The following table holds 7 point defects in crystals that contain tellurium. For each of them the maximum shift of a host atom and density of states near the Fermi level were calculated with PBEsol, and the program used was GPAW.

\begin{tabular}{lrrrr}
\hline
crystal & crystal structure & defect & max. shift of a host atom (Å) & DOS within 0.4 eV of the Fermi level (states/eV per atom) \\
\hline
InTe & rock salt & In-on-Te antisite, cell of 32 atoms & 0.064 & 0.393 \\
In2GeTe4 & – & Ge-on-In antisite, sheet, cell of 28 atoms & 0.147 & 0.331 \\
PtTeSe & P3m1 & Pt-on-Se antisite, cell of 27 atoms & 0.164 & 0.306 \\
CdPbTe2 & R-3m & H interstitial, cell of 29 atoms & 0.194 & 0.151 \\
RhTe & NiAs type & N interstitial, cell of 33 atoms & 0.518 & 0.612 \\
CdSnPbTe3 & P3m1 & Pb interstitial, cell of 25 atoms & 2.869 & 0.251 \\
GaIn2Te3 & P-3m1 & In interstitial, cell of 25 atoms & 2.885 & 0.430 \\
\hline
\end{tabular}

We find no clear connection between the density of states near the Fermi level and the maximum shift of a host atom of these crystals. The maximum shift of a host atom ranges from 0.064 Å for the In-on-Te antisite in InTe up to 2.885 Å for the In interstitial in GaIn2Te3.